**Table: distance to the site's neighbours, change in volume per atom, maximum gap near the Fermi level and maximum atomic spin moment for point defects in crystals that contain oxygen**

What follows are 9 point defects in crystals that contain oxygen with their distance to the site's neighbours, change in volume per atom, maximum gap near the Fermi level and maximum atomic spin moment. Every value comes from our own PBEsol calculations in the unnamed code.

```
crystal	crystal structure	defect	mean distance to neighbours (Å)	change in volume (%)	max. gap near the Fermi level (eV)	max. spin moment of an atom (μB)
ZnNi3O4	R-3m	Li-doped, cell of 32 atoms	2.15	-0.59	0.290	1.322
NiO	R-3m	Ca-doped, cell of 28 atoms	2.24	2.98	0.587	1.324
BaNi2As2O8	R-3	Al-doped, cell of 52 atoms	1.91	0.31	0.975	1.512
SiGe3O8	C2	8.33% Bi	2.10	2.47	2.082	0.212
SiO2	P4_12_12	25% Au	1.94	-6.47	2.224	0.206
Y2O3	P-3m1	3.7% As	2.65	4.89	2.691	0.365
Sr2ZrHfO6	I4/m	N-doped, cell of 40 atoms	2.12	0.49	3.133	0.509
ZrO2	Pca2_1	Ca-doped, cell of 24 atoms	2.35	3.10	3.643	0.368
Ba3Nb2O8	R-3m	Ge-doped, cell of 26 atoms	1.77	-1.61	4.454	0.299
```

Crystals with a larger distance to the site's neighbours tend to have a larger change in volume per atom as well, though this is a tendency and not a strict rule. For Li-doped ZnNi3O4 and SiGe3O8 with 8.33% Bi the rule breaks down. The distance to the site's neighbours is 2.15 Å for Li-doped ZnNi3O4 and 2.10 Å for SiGe3O8 with 8.33% Bi, while the change in volume per atom is -0.59 % for Li-doped ZnNi3O4 and 2.47 % for SiGe3O8 with 8.33% Bi, so the change in volume per atom of Li-doped ZnNi3O4 is smaller. The distance to the site's neighbours barely differs between Al-doped BaNi2As2O8 (1.91 Å) and SiO2 with 25% Au (1.94 Å). The change in volume per atom does: 0.31 % against -6.47 %.